**Comparing Debye temperature and minimum optical phonon frequency in crystals that contain phosphorus**

Here we have 17 crystals that contain phosphorus, and for each one the table lists the Debye temperature and minimum optical phonon frequency, all calculated with PET-MAD-S 1.6+D3(BJ) in UPET.

```
crystal      structure  elastic Debye temperature (K)  min. optical phonon at Γ (cm⁻¹)
AlB2PN2             Cm                         634.90                           183.56
CaAlPO          P6_3mc                         547.90                           102.27
Al4AsP3             Pm                         494.06                            89.85
GaAlP2            P3m1                         472.41                            96.04
Al5InP6           C222                         468.75                            90.75
ZnAlPS             R3m                         439.33                            88.88
AlGaInP3          P3m1                         387.43                            57.83
Al3SbAsP          Imm2                         369.06                            75.23
Al6Sb2As3P        Pmm2                         358.47                            53.83
Ga3SbAsP          P3m1                         316.40                            52.12
GaIn5P6          P-4m2                         304.23                            48.50
Ga3In3Sb2P4         Cm                         289.62                            47.45
Mg3SbP            P3m1                         253.18                           122.21
In4SbP3           Amm2                         248.30                            37.66
In3CuP2Te2       P-4m2                         232.44                            46.69
In6Sb2As3P        Pmm2                         225.16                            33.65
CsK2P          Heusler                         173.43                            82.83
```

Most of the time, the crystal with the higher minimum optical phonon frequency is also the one with the higher Debye temperature. Not every pair fits. With 122.21 cm⁻¹, Mg3SbP has a higher minimum optical phonon frequency than AlGaInP3 (57.83 cm⁻¹), and still its Debye temperature of 253.18 K is lower than that of AlGaInP3, 387.43 K. If you put CsK2P next to GaIn5P6, you see the tendency fail again. The minimum optical phonon frequency of CsK2P is higher (82.83 cm⁻¹ against 48.50 cm⁻¹), but its Debye temperature (173.43 K) is lower than that of GaIn5P6 (304.23 K). Split the table into the 7 crystals that contain indium and the others, and the mean minimum optical phonon frequency is 51.79 cm⁻¹ for the first group and 94.68 cm⁻¹ for the second. Of all the crystals here, AlB2PN2 gives the highest minimum optical phonon frequency, 183.56 cm⁻¹, and In6Sb2As3P the lowest minimum optical phonon frequency, 33.65 cm⁻¹.